For 11 point defects in crystals that contain indium, the table gives the change in volume per atom and distance to the site's neighbours that PBE+D3(BJ) calculations in CP2K 2026.2 yield.

```
crystal,crystal structure,defect,change in volume (%),mean distance to neighbours (Å)
Ga2InSb3,I-4m2,"Sn-doped, cell of 30 atoms",0.943,2.852
In2TeSe,R3m,"Sb-doped, cell of 28 atoms",0.718,2.831
In3Sb2P,P3m1,"Sn-doped, cell of 24 atoms",1.064,2.777
AlIn4As5,I-4m2,12.5% Mg,-0.831,2.609
Ga2In3As2P3,Cm,"Ge-doped, cell of 30 atoms",0.840,2.546
GaInSe2,R3m,"25% Pb, +2% biaxial strain in the (0001) plane",1.625,2.848
In5Sb3As2,R3m,20% Mg,-2.033,2.697
InAgAsCl,I2_12_12_1,"Zn-doped, cell of 32 atoms",-2.083,2.449
GaInSb2,P3m1,25% Se,-1.735,2.665
GaIn5As6,Pm,16.7% Se,2.816,2.747
AlGa2InSb4,P3m1,"Ge-doped, cell of 32 atoms",-1.714,2.493
```

The change in volume per atom and the distance to the site's neighbours tend to rise together: a larger change in volume per atom usually comes with a larger distance to the site's neighbours. Compare Ge-doped Ga2In3As2P3 with In5Sb3As2 with 20% Mg: the change in volume per atom is 0.840 % for Ge-doped Ga2In3As2P3 and −2.033 % for In5Sb3As2 with 20% Mg, while the distance to the site's neighbours is 2.546 Å and 2.697 Å. So the crystal with the larger change in volume per atom here has the smaller distance to the site's neighbours. The distance to the site's neighbours ranges from 2.449 Å for Zn-doped InAgAsCl to 2.852 Å for Sn-doped Ga2InSb3.